Here you find calculated band gap, effective electron mass and effective hole mass for 18 crystals that contain aluminium. The method is RPBE, and the program is SIESTA. Structure relaxation was a separate step. It used another method, PBEsol.

```
crystal      structure  band gap (eV)  electron mass (mₑ)  hole mass (mₑ)
Al2Ga3InN6          Cm           1.96               0.201            0.62
AlBiO3             R3c           2.91               0.413            1.54
AlGa6As4P3         R3m           1.19               0.197            0.20
LuAlO3           P-3m1           3.22               0.381            1.01
Sc3Al2GaN6        C2/m           0.81               0.255            0.29
AlGaIn4As6          Cm           0.36               0.028            0.07
ScAlO3             R3c           4.77               3.229            1.14
Al5In2As7        I-4m2           1.39               0.130            0.21
Al2AsP              Pm           1.39               0.317            0.30
AlGa4InP6           R3           1.50               0.167            0.30
AlGaIn4P6         P3m1           0.73               0.155            0.26
BaAl2SnO6          R32           0.40               0.216            1.15
YAl2GaN4         P-42m           2.02               0.241            1.54
Al3InO6             Cm           3.25               0.350            2.90
Sc3AlGa2N6        C2/m           0.48               0.315            0.27
Y2ScAlIn4N8       P3m1           1.05               0.185            0.62
Al2GaBiO6           Pm           2.37               2.668            2.61
AlGa2In2N5         R3m           0.71               0.111            0.35
```

As a rule, a larger effective hole mass comes with a larger effective electron mass. There may be exceptions. Not all crystals follow it. Y2ScAlIn4N8 has a larger effective hole mass than Sc3AlGa2N6, 0.62 mₑ versus 0.27 mₑ. Its effective electron mass, however, is smaller: 0.185 mₑ versus 0.315 mₑ. Split the table into two groups. The 6 crystals that contain oxygen have a mean effective hole mass of 1.72 mₑ. The rest have a mean of 0.42 mₑ.